## Calculated density and lattice thermal conductivity at 300 K for crystals that contain nitrogen

The table below lists density and lattice thermal conductivity at 300 K for 18 crystals that contain nitrogen. All values were calculated with PET-OMat-S+D3(BJ) in UPET 0.3.1.

| crystal | density (g/cm³) | lattice thermal conductivity at 300 K (W/(m K)) |
|---|---|---|
| GaAlN2 (R3m) | 4.7 | 154.3 |
| Al2GaN3 (I-4m2) | 4.3 | 119.9 |
| InN (wurtzite) | 6.8 | 112.8 |
| AlBN2 (P-4m2) | 3.4 | 104.9 |
| InAlN2 (R3m) | 5.4 | 86.3 |
| ScAlN2 (R3m) | 3.4 | 81.3 |
| GaInN2 (Pmc2_1) | 6.5 | 66.7 |
| GaIn3N4 (P6_3mc) | 6.7 | 54.9 |
| ZnSnN2 (I-42d) | 6.5 | 45.5 |
| YScN2 (P-4m2) | 4.2 | 44.4 |
| YInN2 (P-4m2) | 5.7 | 41.1 |
| AlBN2 (R3m) | 3.3 | 32.6 |
| Al2GaN3 (P-3m1) | 5.3 | 19.4 |
| CaMg2N2 (P-3m1) | 3.0 | 16.3 |
| CuPN2 (I-42d) | 5.4 | 13.2 |
| Sc2GaN3 (P-3m1) | 5.2 | 11.0 |
| YScIn2N4 (R3m) | 6.8 | 7.2 |
| ScGaIn2N4 (R3m) | 7.2 | 4.1 |

GaAlN2 has the highest lattice thermal conductivity at 300 K in the table, at 154.3 W/(m K). ScGaIn2N4 has the lowest, at 4.1 W/(m K). Sorting by density doesn't bring the lattice thermal conductivity at 300 K into any clear order.